Computed lattice parameter a, shear modulus and Poisson's ratio of crystals of the Cu3Au type that contain lead

This table covers 8 crystals of the Cu3Au type that contain lead. Their lattice parameter a, shear modulus and Poisson's ratio were obtained from calculations with MACE-MPA-0 in MACE.

```json
[
  {"crystal": "AgPb3", "a (Å)": 4.84, "shear modulus (GPa)": 8, "Poisson's ratio": 0.41},
  {"crystal": "YPb3", "a (Å)": 4.88, "shear modulus (GPa)": 12, "Poisson's ratio": 0.38},
  {"crystal": "MgPb3", "a (Å)": 4.89, "shear modulus (GPa)": 10, "Poisson's ratio": 0.39},
  {"crystal": "NaPb3", "a (Å)": 4.92, "shear modulus (GPa)": 12, "Poisson's ratio": 0.34},
  {"crystal": "CaPb3", "a (Å)": 4.95, "shear modulus (GPa)": 15, "Poisson's ratio": 0.32},
  {"crystal": "LaPb3", "a (Å)": 4.96, "shear modulus (GPa)": 20, "Poisson's ratio": 0.33},
  {"crystal": "SrPb3", "a (Å)": 5.05, "shear modulus (GPa)": 16, "Poisson's ratio": 0.28},
  {"crystal": "La3Pb", "a (Å)": 5.08, "shear modulus (GPa)": 21, "Poisson's ratio": 0.26}
]
```

- Crystals with a larger lattice parameter a generally have a lower Poisson's ratio.
- MgPb3 has a larger lattice parameter a than YPb3 (4.89 Å against 4.88 Å), yet its Poisson's ratio is higher, at 0.39 against 0.38.
- The Poisson's ratio is highest for AgPb3, with 0.41, and lowest for La3Pb, with 0.26.
- The Poisson's ratio decreases steadily down the group in the series MgPb3 0.39, CaPb3 0.32, SrPb3 0.28.